On the change in volume per atom and distance to the site's neighbours of chlorine-doped crystals

Using Quantum ESPRESSO with PBE, the change in volume per atom and distance to the site's neighbours were computed for 11 chlorine-doped crystals. The table below summarises the results.

| crystal | crystal structure | defect | change in volume (%) | mean distance to neighbours (Å) |
|---|---|---|---|---|
| PtIrO4 | P-42_1m | Cl-doped, cell of 24 atoms | 4.7 | 2.2248 |
| GeO2 | rutile | Cl-doped, cell of 24 atoms | 9.0 | 2.3172 |
| SiGeN2O | Cm | Cl-doped, cell of 30 atoms | 3.1 | 2.3356 |
| CaCo4O8 | R-3m | Cl-doped, cell of 26 atoms | 1.1 | 2.3575 |
| TiO2 | Pnma | Cl-doped, cell of 24 atoms | 0.1 | 2.4206 |
| Al2CS | R3m | Cl-doped, cell of 28 atoms | 0.5 | 2.5554 |
| ZrTiO4 | Pmc2_1 | Cl-doped, cell of 24 atoms | −0.7 | 2.5758 |
| CaF2 | fluorite | Cl-doped, cell of 24 atoms | 6.0 | 2.5847 |
| ZrO2 | P2_1/c | Cl-doped, cell of 24 atoms | 3.8 | 2.5920 |
| AlInS3 | R-3 | Cl-doped, cell of 30 atoms | 2.1 | 2.7655 |
| LaHO | P4/nmm | Cl-doped, cell of 24 atoms | 5.6 | 2.8114 |

The change in volume per atom ranged from −0.7 % for Cl-doped ZrTiO4 to 9.0 % for Cl-doped GeO2. Within this table, the change in volume per atom showed no consistent dependence on the distance to the site's neighbours. The change in volume per atom of Cl-doped ZrTiO4 was −0.7 % and that of Cl-doped ZrO2 was 3.8 %, a clear difference, while their distance to the site's neighbours was nearly equal at 2.5758 Å and 2.5920 Å.